# Table of formation energy and transverse speed of sound for crystals of space group P2/m that contain ruthenium

With PET-OMat-S in UPET, we calculate the formation energy and transverse speed of sound of 10 crystals of space group P2/m that contain ruthenium and list them below.

```
crystal     formation energy (eV/atom)  transverse speed of sound (km/s)
HfTiNbRuN4                     -0.9721                               3.3
Co2NiRuSi8                     -0.3855                               3.1
Co4NiCu2Ru                      0.1778                               2.9
FeRuSb4                        -0.1182                               2.8
TaNb4Ru5                       -0.2402                               2.7
CoPdRu2Si8                     -0.3262                               2.6
Ta3Nb2Ru5                      -0.3087                               2.6
CoNiRu2Si8                     -0.3454                               2.5
CoPtRu2Si8                     -0.3779                               2.4
TiTaRu2                        -0.1612                               2.0
```

The transverse speed of sound does not follow the formation energy in any clear way across these crystals.